For this exercise we took 10 crystals of space group P6/mmm and calculated their minimum optical phonon frequency and volume per atom with WC, using SIESTA. The results are in the table.

```
crystal,min. optical phonon at Γ (cm⁻¹),volume per atom (Å³)
MgB2,356.5,9.7
AlB2,305.9,8.6
ScNbB4,246.6,9.4
HfTiB4,226.4,9.1
LiC6,205.4,8.7
LaCo3Si2,68.9,14.1
ScZn3C2,-73.4,12.1
YZn3C2,-199.1,12.7
WO3,-253.5,15.1
LaZn3C2,-311.1,13.4
```

When we sorted the crystals by minimum optical phonon frequency, the volume per atom mostly went the other way: where the minimum optical phonon frequency was higher, the volume per atom was usually smaller. The trend did not hold for every pair. MgB2 had the higher minimum optical phonon frequency (356.5 cm⁻¹ against 205.4 cm⁻¹), yet its volume per atom (9.7 Å³) was larger than that of LiC6 (8.7 Å³). The minimum optical phonon frequency decreased steadily along the series ScZn3C2 -73.4 cm⁻¹, YZn3C2 -199.1 cm⁻¹, LaZn3C2 -311.1 cm⁻¹, where one element went down its group of the periodic table.

We listed imaginary frequencies as negative numbers in this table. Wherever one appeared, the structure was not stable in the form we had computed.